This entry covers 8 crystals that contain silicon. Their density of states near the Fermi level and mean nearest-neighbour distance come from r2SCAN calculations run in VASP. Unlike the other columns, the mean atomic mass is not computed but simply read off from the formula.

| crystal | structure | DOS within 0.2 eV of the Fermi level (states/eV per atom) | mean atomic mass (u) | mean nearest-neighbour distance (Å) |
|---|---|---|---|---|
| Si5C3 | P3m1 | 0.2 | 22.1 | 1.9008 |
| CoNi2Si6 | I4/mmm | 0.1 | 38.3 | 2.2995 |
| ZrSi3Ge2C2 | Pm | 0.1 | 43.1 | 2.0372 |
| Si5Ge4C | R3m | 0.1 | 44.3 | 2.2457 |
| ZrTi2PdSi4 | Pm | 0.4 | 50.7 | 2.5309 |
| VWSi2Ge2 | P4mm | 0.3 | 72.7 | 2.5848 |
| PdRuSiGe | P2_1 | 0.1 | 77.1 | 2.4643 |
| PtSi | P2_13 | 0.2 | 111.6 | 2.4409 |

A higher mean atomic mass tends to come with a larger mean nearest-neighbour distance in this table. PtSi and ZrTi2PdSi4 go against this: PtSi has a mean atomic mass of 111.6 u and ZrTi2PdSi4 one of 50.7 u, but the mean nearest-neighbour distance is 2.4409 Å for PtSi and 2.5309 Å for ZrTi2PdSi4, so that of PtSi is smaller. The mean nearest-neighbour distance ranges from 1.9008 Å for Si5C3 up to 2.5848 Å for VWSi2Ge2.